Lattice parameter c, mean nearest-neighbour distance and basal-plane Drude plasma energy of crystals of space group P3m1 that contain nitrogen

Below are 12 crystals of space group P3m1 that contain nitrogen. Their lattice parameter c, mean nearest-neighbour distance and basal-plane Drude plasma energy were calculated with r2SCAN. The program was VASP 6.6.1. Unlike the other values, the mean atomic mass is fixed by the formula.

| crystal | c (Å) | mean nearest-neighbour distance (Å) | mean atomic mass (u) | basal-plane Drude plasma energy (eV) |
|---|---|---|---|---|
| HfTiCN | 5.3232 | 2.203 | 63.1 | 3.62 |
| NbAlN2 | 5.5873 | 1.943 | 37.0 | 3.17 |
| AlWCN | 5.6441 | 1.957 | 59.2 | 3.05 |
| AlMoN2 | 5.7362 | 1.905 | 37.7 | 3.58 |
| AlWN2 | 5.7758 | 1.895 | 59.7 | 3.21 |
| HfWCN | 5.7829 | 2.213 | 97.1 | 4.37 |
| TaWN2 | 6.1724 | 1.969 | 98.2 | 4.31 |
| ZrHfRuN3 | 7.1822 | 2.200 | 68.8 | 4.66 |
| Ti2VCN2 | 7.2905 | 2.087 | 31.1 | 5.21 |
| Hf2VCN2 | 7.5136 | 2.168 | 74.7 | 4.78 |
| ZrMo2CN2 | 7.8074 | 2.173 | 53.9 | 5.64 |
| ZrHf2CN2 | 7.9333 | 2.253 | 81.4 | 6.83 |

As a rule, a higher basal-plane Drude plasma energy goes with a larger lattice parameter c in this table. An exception is HfTiCN. Its basal-plane Drude plasma energy of 3.62 eV is higher than the 3.05 eV of AlWCN. Its lattice parameter c of 5.3232 Å is smaller than the 5.6441 Å of AlWCN. No crystal in the table has a basal-plane Drude plasma energy above that of ZrHf2CN2, which is 6.83 eV. No crystal has one below that of AlWCN, which is 3.05 eV. Take the 3 crystals that contain zirconium. Their basal-plane Drude plasma energies average 5.71 eV. The remaining crystals average 3.92 eV.